# Electron affinity, ionisation energy and band gap of films with (0001) faces that contain silicon, calculated values

Calculations with PBEsol in GPAW supply the electron affinity, ionisation energy and band gap of the 6 films with (0001) faces that contain silicon shown below. The crystal structures had previously been relaxed with PBE, and these calculations were made on the relaxed structures.

```
crystal,crystal structure,film,electron affinity (eV),ionisation energy (eV),band gap (eV)
SiSn(0001),P-6m2,"14.1 Å, H-capped",4.2,4.4,0.2
Si(0001),P6_3/mmc,"6.4 Å, H-capped",3.4,4.6,1.2
MgSiO3(0001),R-3,13.7 Å,1.0,5.2,4.2
Si2SeO3(0001),–,"7 Å, Se at the surface",4.1,6.4,2.3
Si2SO3(0001),–,"7 Å, S at the surface",4.4,7.1,2.8
SiO2(0001),P3_121,7.4 Å,4.9,8.5,3.5
```

- The largest band gap in the table belongs to MgSiO3(0001) (4.2 eV). The smallest is that of SiSn(0001) (0.2 eV).
- Taken as a whole, the table shows a higher ionisation energy for crystals whose band gap is larger.
- Compare MgSiO3(0001) and Si2SO3(0001): the band gap is larger for MgSiO3(0001) (4.2 eV against 2.8 eV), whereas the ionisation energy of MgSiO3(0001) is lower (5.2 eV against 7.1 eV). This does not follow the tendency.